**Crystals that contain titanium: density and volume per atom**

For 17 crystals that contain titanium I calculated the density and volume per atom with PBE, using the unnamed code, and collected the results below. The mean atomic mass column isn't a calculated result. It follows directly from the formula.

```
crystal            structure  density (g/cm³)  volume per atom (Å³)  mean atomic mass (u)
TiW2                P6_3/mmc             13.8                  16.6                138.52
TiTa               rock salt              9.8                  19.4                114.41
TiGeSn2Se6             Fm-3m              5.4                  25.5                 83.17
Y3Ti                  I4/mmm              4.7                  28.0                 78.65
Ti4W                    R-3m              7.4                  16.9                 75.06
Ti2RuGe5                Pmmm              4.2                  27.9                 69.99
HfTi2Si2               P-6m2              4.5                  24.1                 66.08
HfTiS3      cubic perovskite              5.5                  19.5                 64.51
Ti2SeS                Pmn2_1              5.2                  16.4                 51.69
Zr5TiN6                P-6m2              6.9                  11.7                 49.00
Mg6TiW                  Amm2              3.9                  19.9                 47.19
Ti5C                  P6/mmm              2.8                  24.5                 41.89
Ti2RuC3                P-3m1              6.4                  10.1                 38.81
TiSi                     P-1              4.1                  15.6                 37.98
TiCl2F                P4/mmm              2.4                  24.3                 34.44
TiAl3                   P4mm              3.4                  15.7                 32.20
TiH5                  P6/mmm              2.9                   5.1                  8.82
```

There is a rough trend. A higher mean atomic mass usually comes with a higher density. Compare Ti2RuGe5 and Ti2RuC3: Ti2RuGe5 has a mean atomic mass of 69.99 u and Ti2RuC3 one of 38.81 u, so Ti2RuGe5 has the higher mean atomic mass. Its density is lower, though: 4.2 g/cm³ for Ti2RuGe5, 6.4 g/cm³ for Ti2RuC3. The atoms of Ti2RuGe5 take up more room than those of Ti2RuC3 (27.9 Å³ against 10.1 Å³ per atom). That alone makes Ti2RuGe5 the less dense crystal, even though its atoms are heavier, because density is mean atomic mass over volume per atom. A further exception: Y3Ti has a higher mean atomic mass than Zr5TiN6 (78.65 u and 49.00 u), and still its density of 4.7 g/cm³ is lower than the 6.9 g/cm³ of Zr5TiN6. Density is mean atomic mass over volume per atom. For Y3Ti the atoms are heavier than for Zr5TiN6, but the volume per atom is larger too, 28.0 Å³ against 11.7 Å³, and by enough to make Y3Ti the less dense of the two. Mean density: 8.4 g/cm³ for the 3 crystals that contain tungsten, 4.9 g/cm³ for all others. TiW2 has the highest density in the table at 13.8 g/cm³, and TiCl2F the lowest at 2.4 g/cm³.